The 13 aluminium-doped crystals below are listed with their distance to the site's neighbours and maximum gap near the Fermi level, computed by PBEsol in VASP.

<table>
<tr><th>crystal</th><th>crystal structure</th><th>defect</th><th>mean distance to neighbours (Å)</th><th>max. gap near the Fermi level (eV)</th></tr>
<tr><td>MgZnO2</td><td>P-4m2</td><td>Al-doped, cell of 32 atoms</td><td>1.803</td><td>1.802</td></tr>
<tr><td>Si3N4</td><td>P6_3/m</td><td>Al-doped, cell of 28 atoms</td><td>1.833</td><td>4.141</td></tr>
<tr><td>SiGe5N8</td><td>Pm</td><td>Al-doped, cell of 28 atoms</td><td>1.841</td><td>2.604</td></tr>
<tr><td>Si3Ge3N8</td><td>P-6</td><td>Al-doped, cell of 28 atoms</td><td>1.843</td><td>3.101</td></tr>
<tr><td>ZnN2O6</td><td>Pa-3</td><td>Al-doped, cell of 36 atoms</td><td>1.904</td><td>3.065</td></tr>
<tr><td>Mg2TiGeO6</td><td>R3</td><td>Al-doped, cell of 40 atoms</td><td>1.927</td><td>3.325</td></tr>
<tr><td>TiO2</td><td>P4_2/mnm</td><td>Al-doped, +1.2% biaxial strain in the (001) plane, cell of 24 atoms</td><td>1.939</td><td>1.870</td></tr>
<tr><td>SiC</td><td>Imm2</td><td>Al-doped, −3% biaxial strain in the (110) plane, cell of 32 atoms</td><td>1.949</td><td>0.680</td></tr>
<tr><td>GeSn3O8</td><td>Pmmm</td><td>Al-doped, cell of 24 atoms</td><td>1.964</td><td>1.202</td></tr>
<tr><td>Si5PbC6</td><td>P3m1</td><td>Al-doped, cell of 36 atoms</td><td>2.024</td><td>1.020</td></tr>
<tr><td>Ga6SbAs5</td><td>R3</td><td>Al-doped, cell of 24 atoms</td><td>2.490</td><td>0.272</td></tr>
<tr><td>MgSnAs2</td><td>I-42d</td><td>Al-doped, cell of 32 atoms</td><td>2.492</td><td>0.285</td></tr>
<tr><td>TlPbI3</td><td>Cmcm</td><td>Al-doped, cell of 30 atoms</td><td>2.932</td><td>1.237</td></tr>
</table>

Of the crystals listed, Al-doped Si3N4 has the largest maximum gap near the Fermi level (4.141 eV) and Al-doped Ga6SbAs5 the smallest (0.272 eV). A larger distance to the site's neighbours mostly goes with a smaller maximum gap near the Fermi level in these crystals. An exception is Al-doped Mg2TiGeO6: its distance to the site's neighbours is larger than that of Al-doped MgZnO2 (1.927 Å against 1.803 Å), yet its maximum gap near the Fermi level is larger (3.325 eV against 1.802 eV). Averaged over the 4 crystals that contain nitrogen, the maximum gap near the Fermi level is 3.228 eV. The average over the others is 1.299 eV. Pair with matching distance to the site's neighbours but differing maximum gap near the Fermi level: Al-doped Mg2TiGeO6 (1.927 Å, 3.325 eV) and Al-doped SiC (1.949 Å, 0.680 eV).